Computed with optB88-vdW (CP2K 2026.2): mean nearest-neighbour distance, density and formation energy for 7 crystals of space group Pnma.

| crystal | mean nearest-neighbour distance (Å) | density (g/cm³) | formation energy (eV/atom) |
|---|---|---|---|
| CsI3 | 3.1988 | 4.4 | -1.2922 |
| PdGe | 2.5339 | 8.7 | -0.3755 |
| SnS | 2.6893 | 4.7 | -0.6204 |
| PdSi | 2.4584 | 7.3 | -0.3982 |
| Al2Ru | 2.5769 | 6.0 | -0.5923 |
| GeS | 2.4846 | 3.9 | -0.4880 |
| IrGe | 2.5133 | 13.3 | -0.1650 |

IrGe has the highest density (13.3 g/cm³), GeS the lowest (3.9 g/cm³). A higher density usually goes with a higher formation energy.

One exception is SnS. Its density is higher than that of GeS (4.7 g/cm³ vs 3.9 g/cm³), but its formation energy is lower (-0.6204 eV/atom vs -0.4880 eV/atom). Mean density: 8.6 g/cm³ for the 3 crystals that contain germanium, 5.6 g/cm³ for the others.